For 7 crystals with the cubic perovskite structure we calculated the minimum direct gaps with LDA+U, using Elk 10.4.9, and collected the results in the table below. The atomic positions and cell shapes were taken from a prior relaxation with PBEsol. No calculation went into the mean atomic mass. It is derived from the formula of each crystal.

```json
[
  {"crystal": "HfPbO3", "mean atomic mass (u)": 87, "minimum direct gap (eV)": 2.4},
  {"crystal": "SnPbO3", "mean atomic mass (u)": 75, "minimum direct gap (eV)": 2.3},
  {"crystal": "PbZrO3", "mean atomic mass (u)": 69, "minimum direct gap (eV)": 2.4},
  {"crystal": "PbTiO3", "mean atomic mass (u)": 61, "minimum direct gap (eV)": 1.9},
  {"crystal": "KCdF3", "mean atomic mass (u)": 42, "minimum direct gap (eV)": 4.6},
  {"crystal": "KZnF3", "mean atomic mass (u)": 32, "minimum direct gap (eV)": 5.5},
  {"crystal": "KMgF3", "mean atomic mass (u)": 24, "minimum direct gap (eV)": 7.3}
]
```

The mean atomic mass and the minimum direct gap mostly move in opposite directions: a higher mean atomic mass usually comes with a smaller minimum direct gap. HfPbO3 and PbTiO3 are an example where the tendency fails: the mean atomic mass of HfPbO3 is higher (87 u against 61 u), and still its minimum direct gap, 2.4 eV, is larger than the 1.9 eV found for PbTiO3.

The minimum direct gap ranges from 1.9 eV for PbTiO3 to 7.3 eV for KMgF3. The mean minimum direct gap is 2.2 eV among the 4 crystals that contain lead and 5.8 eV among the others.